The data cover 17 crystals of four elements. Their formation energy, elastic constant C13, Young's modulus and elastic constant C44 were computed in UPET 0.3.1 at the PET-MAD-S 1.6 level. Not every crystal listed here is known to be synthesizable. Some exist only as calculated structures.

| crystal | formation energy (eV/atom) | C13 (GPa) | Young's modulus (GPa) | C44 (GPa) |
|---|---|---|---|---|
| Cs2AuSbCl6 (P4/mmm) | −1.37 | 11.4 | 26 | 6.60 |
| GaB6Sb2As5 (R3m) | 0.07 | 41.2 | 204 | 74.10 |
| SnPb5TeSe5 (P3m1) | −0.61 | 37.4 | 57 | 36.11 |
| GaIn2As2N (I-4m2) | −0.18 | 60.1 | 96 | 47.19 |
| CdHgTeS (P4/mmm) | −0.27 | 42.5 | 73 | 24.99 |
| CsGeI2F (P4/mmm) | −1.49 | 13.9 | 37 | 14.27 |
| Mg3Be2Se4S (I-4m2) | −1.23 | 44.3 | 70 | 29.24 |
| Ge2Sn3PbC2 (R3m) | 0.74 | 22.5 | 42 | 7.20 |
| Ca3Ag3SbP2 (P-6) | −0.82 | 37.1 | 92 | 39.76 |
| GaIn2Sb2As (P3m1) | −0.26 | 26.5 | 64 | 22.06 |
| RbPb2PBr2 (P-6m2) | −0.97 | 21.2 | 37 | 20.49 |
| InAuPdSn (P3m1) | −0.36 | 56.9 | 65 | 44.29 |
| Ta2NbV3N6 (P-6) | −1.25 | 136.8 | 478 | 190.77 |
| Zn2AlAgS4 (I-42m) | −0.97 | 59.8 | 69 | 35.58 |
| RbYCdN2 (P-4m2) | −0.48 | 11.0 | 54 | 6.37 |
| Ga2CuSbS2 (I-4m2) | −0.45 | 51.7 | 83 | 44.96 |
| Al2Ga3InN6 (P31m) | −0.90 | 96.5 | 268 | 93.25 |

Ge2Sn3PbC2 has the highest formation energy, with 0.74 eV/atom. CsGeI2F has the lowest, with −1.49 eV/atom. The Young's modulus and the formation energy show no clear relation in this table. For the 3 crystals that contain tin, the formation energy averages −0.08 eV/atom. For all others it averages −0.76 eV/atom.